**Point defects in crystals that contain tin and their change in volume per atom and substitution energy**

For 12 point defects in crystals that contain tin, the table gives the change in volume per atom and substitution energy. These values come from calculations with MACE-MPA-0, carried out in MACE 0.3.16.

\begin{tabular}{lrrrr}
\hline
crystal & crystal structure & defect & change in volume (\%) & substitution energy (eV) \\
\hline
GeSn5 & Cm & In-doped, cell of 24 atoms & 0.114 & 0.107 \\
SnO2 & Pa-3 & P-doped, cell of 24 atoms & 9.001 & 5.624 \\
SnS2 & I4\_1/amd & Be-doped, cell of 24 atoms & 1.518 & 0.878 \\
Sn4TeS7 & R3m & Bi-doped, cell of 24 atoms & 3.000 & 0.564 \\
Sn3PbTe4 & Cmmm & As-doped, cell of 32 atoms & -1.216 & 0.819 \\
CdSnO3 & R32 & Ga-doped, cell of 30 atoms & -2.196 & -1.001 \\
Ni3Sn & P6\_3/mmc & Pb-doped, cell of 24 atoms & 1.181 & 1.299 \\
Si3SnC4 & P-43m & Ga-doped, cell of 64 atoms & -0.799 & -1.660 \\
Ge7Sn & P3m1 & Sb-doped, cell of 32 atoms & 1.457 & 0.306 \\
Cu2ZnSnS4 & I-4 & Sb-doped, cell of 32 atoms & 1.095 & 1.100 \\
SiGe4Sn & P2\_1 & As-doped, cell of 36 atoms & -1.294 & 0.021 \\
IrSn2 & fluorite & Pt-doped, cell of 24 atoms & 0.791 & -0.658 \\
\hline
\end{tabular}

The substitution energy spans from −1.660 eV for Ga-doped Si3SnC4 up to 5.624 eV for P-doped SnO2. On the whole, crystals with a larger change in volume per atom also have a higher substitution energy, though the pattern is not without exceptions. The tendency does not always hold. For Bi-doped Sn4TeS7 the change in volume per atom is 3.000 %, for Pb-doped Ni3Sn it is 1.181 %. The substitution energy of Bi-doped Sn4TeS7 is 0.564 eV, which is lower than the 1.299 eV of Pb-doped Ni3Sn.